### Maximum shift of a host atom, density of states near the Fermi level, outward shift of the neighbours and defect formation energy: results for point defects in crystals that contain carbon

Below are 11 point defects in crystals that contain carbon with their maximum shift of a host atom, density of states near the Fermi level, outward shift of the neighbours and defect formation energy. We computed them with PBE, using VASP.

| crystal | crystal structure | defect | max. shift of a host atom (Å) | DOS within 0.4 eV of the Fermi level (states/eV per atom) | mean outward shift of neighbours (Å) | defect formation energy (eV) |
|---|---|---|---|---|---|---|
| Si2GeC | Pmm2 | Ge vacancy, cell of 31 atoms | 0.50 | 0.19 | −0.040 | 0.25 |
| Si3Ge2SnC2 | P3m1 | Si-on-Ge antisite (3-fold site), cell of 32 atoms | 0.04 | 0.09 | −0.028 | −0.16 |
| Ti2SnC | P6_3/mmc | Sn vacancy, cell of 31 atoms | 0.04 | 0.56 | −0.001 | 1.71 |
| Hf2CN | R-3m | N-on-C antisite, cell of 28 atoms | 0.02 | 0.24 | 0.017 | −1.38 |
| ZrHfCN | R3m | N-on-C antisite, +2% biaxial strain in the (0001) plane, cell of 28 atoms | 0.02 | 0.26 | 0.017 | −1.51 |
| HfTaNbC3 | I4mm | Hf-on-Nb antisite, cell of 30 atoms | 0.02 | 0.30 | 0.020 | −0.92 |
| TiNb2CN2 | P-3m1 | N-on-C antisite, cell of 24 atoms | 0.07 | 0.43 | 0.063 | −0.87 |
| Ti3CN2 | P-3m1 | N vacancy, cell of 23 atoms | 0.07 | 0.38 | 0.066 | 2.54 |
| TaNbC | P3m1 | Nb vacancy, cell of 26 atoms | 0.08 | 0.45 | 0.080 | 4.79 |
| HfTaAlC | P-3m1 | Hf vacancy, cell of 31 atoms | 0.09 | 0.46 | 0.081 | 5.54 |
| LiBC5 | Amm2 | C vacancy (site 1 of 3), cell of 27 atoms | 0.17 | 0.10 | 0.083 | 6.69 |

The maximum shift of a host atom and the defect formation energy mostly go together: a larger maximum shift of a host atom usually means a higher defect formation energy. The Ge vacancy in Si2GeC is an exception. Its maximum shift of a host atom is larger than that of the Nb vacancy in TaNbC (0.50 Å against 0.08 Å), but its defect formation energy is lower (0.25 eV against 4.79 eV).